**Crystals of three elements: density, formation energy and mean nearest-neighbour distance**

The rows hold 14 crystals of three elements. Their density, formation energy and mean nearest-neighbour distance are calculated values, obtained with LDA in VASP. The mean atomic mass was not computed. It is read off the chemical formula.

```
crystal   structure  density (g/cm³)  formation energy (eV/atom)  mean nearest-neighbour distance (Å)  mean atomic mass (u)
GaAlN2         R-3m              6.0                     -0.9880                                2.040                 31.18
Ti3Nb3C4       P3m1              6.4                     -0.5955                                2.109                 47.04
CoPd2Si6       Immm              5.7                     -0.4173                                2.333                 48.92
EuTiO3       I4/mcm              7.3                     -3.6390                                2.046                 49.56
Hf3SiO8        Immm              8.7                     -3.6443                                1.896                 57.63
Zn2GeSe4      I-42m              5.4                     -0.4609                                2.385                 74.18
Ta3Nb2C5       C2/m             12.1                     -0.6574                                2.205                 78.87
Mo6SiGe        Pm-3              9.8                     -0.2903                                2.492                 84.55
In3CoNi2       Cmmm              8.9                     -0.1674                                2.546                 86.80
PbClF        P4/nmm              7.6                     -1.9934                                2.667                 87.22
La2I3Cl3       Amm2              5.4                     -2.2524                                2.989                 95.61
In2PTe         Ama2              6.3                      0.0001                                2.716                 97.05
Ta2WN3          R32             15.8                     -1.2314                                2.193                 97.96
InAuI4        P-3m1              7.2                     -0.5126                                2.958                136.56
```

La2I3Cl3 has the largest mean nearest-neighbour distance in the table, 2.989 Å. Hf3SiO8 has the smallest mean nearest-neighbour distance, 1.896 Å. Crystals with a larger mean nearest-neighbour distance tend to have a higher mean atomic mass. Compare Mo6SiGe with Ta2WN3. The mean nearest-neighbour distance is 2.492 Å for Mo6SiGe and 2.193 Å for Ta2WN3. The mean atomic mass is 84.55 u and 97.96 u. So Mo6SiGe has the larger mean nearest-neighbour distance and yet the lower mean atomic mass. A further exception: Ti3Nb3C4 has a larger mean nearest-neighbour distance than Hf3SiO8 (2.109 Å vs. 1.896 Å), but its mean atomic mass is lower (47.04 u vs. 57.63 u).

Measured volumes are usually slightly larger than those from LDA. So its densities are slightly too high.